Here are 14 point defects in crystals that contain indium. Their distance to the site's neighbours and change in volume per atom were calculated with MACE-MPA-0 in MACE.

```
crystal     crystal structure                      defect  mean distance to neighbours (Å)  change in volume (%)
NaInS2                   R-3m  Cl-doped, cell of 28 atoms                             2.92                   1.4
ZnIn2SnAs4              I-42m  Te-doped, cell of 32 atoms                             2.86                   1.5
AlGaIn2Sb4               Pmm2  Hg-doped, cell of 32 atoms                             2.83                   1.1
InFeCo2               Heusler  Ni-doped, cell of 32 atoms                             2.60                   0.2
Ga2In2AsP3                R3m  Ge-doped, cell of 32 atoms                             2.50                   0.6
InCuSe2                 I-42d  Mo-doped, cell of 32 atoms                             2.48                  −1.0
Ga3In3AsP5                 Cm                    11.1% Zn                             2.43                  −1.5
Y2Sc2InN5                 R3m   C-doped, cell of 30 atoms                             2.39                   0.9
YScIn2N4                 R-3m   C-doped, cell of 32 atoms                             2.32                   0.3
GaIn3N4                  P3m1  Pb-doped, cell of 32 atoms                             2.30                   3.0
Al2Ga3InN6               P3m1                     16.7% C                             2.11                   1.8
Sc3Al2InN6               P3m1  Fe-doped, cell of 36 atoms                             1.98                  −1.2
In2Si2O7                 C2/m                    12.5% Nb                             1.88                   3.0
ScInSi2O7                  C2   N-doped, cell of 33 atoms                             1.63                   0.0
```

Sorting by the change in volume per atom does not sort the distance to the site's neighbours in any clear way.